## Crystals that contain scandium: density and volume per atom

We ran LDA calculations in VASP for 8 crystals that contain scandium. The table shows the resulting density and volume per atom. No calculation is needed for the mean atomic mass. The formula gives it.

| crystal | structure | density (g/cm³) | volume per atom (Å³) | mean atomic mass (u) |
|---|---|---|---|---|
| ScIr3 | Cu3Au type | 17.69 | 14.59 | 155.4 |
| YSc | WC type | 4.23 | 26.26 | 66.9 |
| ScGa3 | Cu3Au type | 6.58 | 16.02 | 63.5 |
| ScGe | Cmcm | 5.41 | 18.05 | 58.8 |
| Ba2ScCuO4 | P4/mmm | 5.69 | 16.32 | 55.9 |
| Sc3Al | Cu3Au type | 3.34 | 20.12 | 40.5 |
| MgSc | CsCl type | 2.67 | 21.57 | 34.6 |
| NaSc | P4/mmm | 2.21 | 25.58 | 34.0 |

- Compare the volume per atom and density columns. Mostly, where the volume per atom is larger, the density is lower.
- Compare YSc (volume per atom 26.26 Å³, density 4.23 g/cm³) with MgSc (volume per atom 21.57 Å³, density 2.67 g/cm³). YSc has the larger volume per atom, yet the higher density.
- The mean atomic mass is 66.9 u for YSc and 34.6 u for MgSc. This explains why YSc is denser, even with more volume per atom. Density is mass per atom divided by volume per atom.
- Of all crystals in the table, YSc has the largest volume per atom (26.26 Å³). ScIr3 has the smallest volume per atom (14.59 Å³).